# Calculated values: band gaps of crystals that contain selenium

This table gives calculated band gaps for 14 crystals that contain selenium. The calculations used SCAN and were run in VASP 6.6.1. The geometries come from an earlier relaxation with HSE06. The mean atomic mass is not a calculated result but follows directly from the chemical formula.

```
crystal             band gap (eV)  mean atomic mass (u)
PtSe (P4_2/m)                0.26                137.03
Pb3TeSe2 (P2/m)              0.40                151.19
GaCuSe2 (R-3m)               0.42                 72.80
GaCuSe2 (I-42d)              0.44                 72.80
CdSnPb2Se4 (R3m)             0.49                120.18
HfPb2Se4 (I4/mmm)            0.65                129.82
Ba2HfSe4 (I4/mmm)            0.79                109.86
AlGa3Ag4Se8 (C2)             0.89                 81.21
CdSe (zinc blende)           0.90                 95.69
Ge3Se5O (P1)                 1.33                 69.86
GeSe2 (P3_121)               1.51                 76.86
Ge3Se4O2 (P1)                1.59                 62.86
MgZnSe2 (R3m)                2.11                 61.91
MgSe (zinc blende)           3.27                 51.64
```

Among these crystals, MgSe shows the largest band gap (3.27 eV), while PtSe shows the smallest (0.26 eV). Across the table, the mean atomic mass is usually lower where the band gap is larger. The tendency does not hold for Ba2HfSe4 and GaCuSe2 (R-3m): Ba2HfSe4 has the larger band gap of the two, 0.79 eV against 0.42 eV, but its mean atomic mass, 109.86 u, is higher than that of GaCuSe2 (R-3m), 72.80 u.